For each of 8 crystals of space group P4/nmm that contain phosphorus, the table gives lattice parameter a and minimum optical phonon frequency. Values are results of PET-MAD-S 1.6 calculations carried out with UPET.

| crystal | a (Å) | min. optical phonon at Γ (cm⁻¹) |
|---|---|---|
| CaCdPF | 4.12 | 54 |
| MgAgP | 3.97 | 42 |
| LiFeP | 3.69 | 248 |
| YInPt2P | 4.47 | -37 |
| YPt2SnP | 4.47 | -38 |
| YPt2PbP | 4.55 | -51 |
| MgAuP | 4.12 | -43 |
| MgCuP | 3.83 | 113 |

The minimum optical phonon frequency and the lattice parameter a broadly move in opposite directions: a higher minimum optical phonon frequency usually comes with a smaller lattice parameter a. YInPt2P and MgAuP do not follow this tendency. YInPt2P has the higher minimum optical phonon frequency (-37 cm⁻¹ against -43 cm⁻¹), but its lattice parameter a (4.47 Å) is larger than that of MgAuP (4.12 Å).

Negative entries in the phonon frequency table denote imaginary frequencies. Their presence shows that the structure is not stable in this form.